### Density and formation energy across a set of crystals of space group Pmc2_1 that contain silicon

Below are the density and formation energy of 15 crystals of space group Pmc2_1 that contain silicon. All values come from calculations with PBEsol in GPAW 26.7.0.

| crystal | density (g/cm³) | formation energy (eV/atom) |
|---|---|---|
| Ti2SiGe | 5.4 | -0.749 |
| TiPdSi2 | 6.0 | -0.548 |
| ZrPdSi2 | 6.6 | -0.580 |
| TiNi2MoSi2 | 7.0 | -0.747 |
| CoNiSiGe | 7.4 | -0.471 |
| HfTiSi2 | 7.4 | -0.842 |
| CoNi3Si2 | 7.6 | -0.597 |
| YTaSi2 | 7.8 | -0.611 |
| YTaSiGe | 8.6 | -0.551 |
| TiIrSi2 | 8.8 | -0.577 |
| PdPtSi2 | 10.0 | -0.664 |
| VPt2Si3 | 10.3 | -0.669 |
| PdPtSiGe | 10.8 | -0.586 |
| Hf2SiGe | 11.0 | -0.801 |
| Pt2SiGe | 13.1 | -0.602 |

Among these crystals, CoNiSiGe has the highest formation energy, at -0.471 eV/atom, while HfTiSi2 has the lowest, at -0.842 eV/atom. No clear link between the density and the formation energy appears among these crystals. PdPtSiGe and Hf2SiGe have nearly the same density (10.8 g/cm³ and 11.0 g/cm³) but clearly different formation energies: -0.586 eV/atom and -0.801 eV/atom.